## Exercise: maximum zone-centre phonon frequency without LO shift, volume per atom and shear modulus across crystals of space group Cmm2

The table below lists the calculated maximum zone-centre phonon frequency without LO shift, volume per atom and shear modulus of 6 crystals of space group Cmm2, obtained with MACE-MPA-0 in MACE.

| crystal | max. phonon at Γ, no LO shift (cm⁻¹) | volume per atom (Å³) | shear modulus (GPa) |
|---|---|---|---|
| Zr2TiTa5Si4 | 335.57 | 16.86 | 98.11 |
| TaW2Mo3 | 231.55 | 16.22 | 119.14 |
| ZrSiSn2O8 | 773.73 | 11.50 | 102.36 |
| HfSiSn2O8 | 789.42 | 11.30 | 107.73 |
| HfWGe2O8 | 732.67 | 11.09 | 96.86 |
| TiSiSn2O8 | 788.66 | 10.81 | 111.78 |

At the top of the range stands TaW2Mo3, with a shear modulus of 119.14 GPa. At the bottom stands HfWGe2O8, with 96.86 GPa. For this set, knowing volume per atom tells us little about shear modulus.